**Worked example: net spin moment per atom and degree of spin polarisation near the Fermi level of crystals that contain ruthenium**

For this exercise we calculated the net spin moment per atom and degree of spin polarisation near the Fermi level of 6 crystals that contain ruthenium with TPSS, using VASP 6.6.1, and collected the results in the table. Unlike the other values, the mean atomic mass needs no calculation beyond the formula.

| crystal | net moment per atom (μB) | mean atomic mass (u) | degree of spin polarisation (%) |
|---|---|---|---|
| IrRu (CsCl type) | 0.9 | 146.64 | 9 |
| SrRuO3 (cubic perovskite) | 0.4 | 47.34 | 32 |
| CoRu (CsCl type) | 0.9 | 80.00 | 35 |
| K2TaRuO6 (Fm-3m) | 0.2 | 45.62 | 39 |
| K2HfRuO6 (Fm-3m) | 0.1 | 45.38 | 45 |
| TaRuPb2O6 (P4/mmm) | 0.1 | 79.24 | 75 |

Crystals with a higher degree of spin polarisation near the Fermi level mostly have a smaller net spin moment per atom, although this is a tendency rather than a strict rule. CoRu and SrRuO3 go against this. The degree of spin polarisation near the Fermi level is higher for CoRu (35 %) than for SrRuO3 (32 %), whereas the net spin moment per atom of CoRu, 0.9 μB, is larger than that of SrRuO3, 0.4 μB. The degree of spin polarisation near the Fermi level ranges from 9 % for IrRu to 75 % for TaRuPb2O6.